Below are distance to the site's neighbours, change in volume per atom and density of states near the Fermi level for 9 point defects in crystals that contain germanium. The values were computed with PBE, using CP2K 2026.2.

```
crystal    crystal structure                      defect  mean distance to neighbours (Å)  change in volume (%)  DOS within 0.4 eV of the Fermi level (states/eV per atom)
MoGe2                   Pnma                    6.25% Sb                            2.903                  1.99                                                        0.2
Si4GeSn3                  P2                    12.5% Bi                            2.795                  6.20                                                        0.2
Si2GeSn                 P3m1                    12.5% Bi                            2.720                  0.75                                                        0.1
Si2Ge3Sn                P3m1  In-doped, cell of 24 atoms                            2.611                 −0.53                                                        0.1
Si8Ge7C                 Amm2                    14.3% Sb                            2.589                  3.00                                                        0.2
Si2Ge5Sn                P3m1  Ga-doped, cell of 32 atoms                            2.443                 −1.78                                                        0.1
Si2GeSnC2               P3m1                    12.5% As                            2.070                 −0.78                                                        0.1
Si2GeC                P6_3mc   B-doped, cell of 32 atoms                            2.060                  1.11                                                        0.1
Ge5C3                     Cm                    16.7% As                            2.034                  9.80                                                        0.2
```

Change in volume per atom ranges from −1.78 % for Ga-doped Si2Ge5Sn to 9.80 % for Ge5C3 with 16.7% As. As a tendency, change in volume per atom is larger in crystals whose density of states near the Fermi level is higher. The 5 crystals that contain tin have a mean change in volume per atom of 0.77 %, the others one of 3.98 %.